The table lists the effective hole mass and bulk modulus of 10 crystals of two elements, calculated with r2SCAN in VASP 6.6.1.

| crystal | hole mass (mₑ) | bulk modulus (GPa) |
|---|---|---|
| AgBr (zinc blende) | 0.64 | 32.1 |
| ZnTe (zinc blende) | 0.23 | 49.8 |
| SiSn (zinc blende) | 0.11 | 64.2 |
| Au2S (Pn-3m) | 0.49 | 79.0 |
| Si7Ge (P-4m2) | 0.21 | 94.6 |
| SnC (zinc blende) | 0.19 | 137.0 |
| Nb2O5 (Pmmn) | 2.14 | 162.7 |
| BP (zinc blende) | 0.27 | 170.2 |
| GaN (wurtzite) | 0.43 | 196.9 |
| TiO2 (fluorite) | 0.57 | 274.9 |

For the bulk modulus, the extremes are TiO2 at 274.9 GPa and AgBr at 32.1 GPa. Sorting by bulk modulus does not bring the effective hole mass into any recognisable order for this set.